# Results for crystals that contain oxygen: exciton binding energies

Listed here are the exciton binding energies of 12 crystals that contain oxygen, as obtained from G0W0+BSE calculations run in VASP. The crystal structures had been relaxed with PBEsol before these calculations. The mean atomic mass in the table is not a result of the calculations. It follows directly from the formula.

| crystal | mean atomic mass (u) | binding energy of the lowest direct exciton (eV) |
|---|---|---|
| Ba2ZrTiO6 (Fm-3m) | 50.97 | 0.5 |
| Li3Al2GaO6 (C2/m) | 20.04 | 0.6 |
| Zr2HfTiO8 (C222) | 44.73 | 0.6 |
| LiAlO2 (R-3m) | 16.48 | 0.7 |
| ZrW2O8 (C2/m) | 53.35 | 0.8 |
| ZrMo2O8 (C2/m) | 37.37 | 0.9 |
| Na2AlH4ClO4 (P4/nmm) | 14.70 | 1.2 |
| Li3PO4 (Pmn2_1) | 14.47 | 1.4 |
| Na2InH4ClO4 (P4/nmm) | 22.02 | 1.4 |
| Na2ScH4ClO4 (P4/nmm) | 16.20 | 1.6 |
| CrBiO3 (R3c) | 61.79 | 1.7 |
| CrSbO3 (R3c) | 44.35 | 2.1 |

No crystal in the table exceeds the exciton binding energy of CrSbO3, which is 2.1 eV, and none falls below that of Ba2ZrTiO6, which is 0.5 eV. Sorting the crystals by mean atomic mass does not bring the exciton binding energy into any recognisable order. With a mean atomic mass of 44.73 u for Zr2HfTiO8 and 44.35 u for CrSbO3, the two are almost equal in mean atomic mass. Their exciton binding energy, however, differs clearly: 0.6 eV against 2.1 eV.